The table below collects the elastic constant C11, shear modulus and bulk modulus of 12 crystals of space group R-3m that contain sulfur, all of which were calculated at the MACE-MPA-0 level with MACE.

```
crystal    C11 (GPa)  shear modulus (GPa)  bulk modulus (GPa)
Cd2SeS          99.3                   28                63.6
Sc3S2          148.1                   50                83.1
Fe3Ru3S8       132.4                   33               109.7
Sn3PbS4         83.1                   22                54.5
NaCrS2         142.0                   35                65.2
In2TeS          56.8                   16                33.0
Pb5SeS4         78.8                   24                48.4
BaMgS2          73.4                   20                52.5
TiSn3S8         91.1                   27                48.2
Pb2SO           84.4                    9                70.2
LaTlS2          74.4                   20                39.1
Co3PtSiS2      187.6                   40               113.8
```

In2TeS has the lowest elastic constant C11 in the table, 56.8 GPa, whereas that of Co3PtSiS2, 187.6 GPa, is the highest. On the whole, the elastic constant C11 and the shear modulus rise together: where the elastic constant C11 is higher, the shear modulus is usually higher too. A counterexample is provided by Pb2SO, whose elastic constant C11 is higher than that of BaMgS2 (84.4 GPa against 73.4 GPa) while its shear modulus is lower (9 GPa against 20 GPa).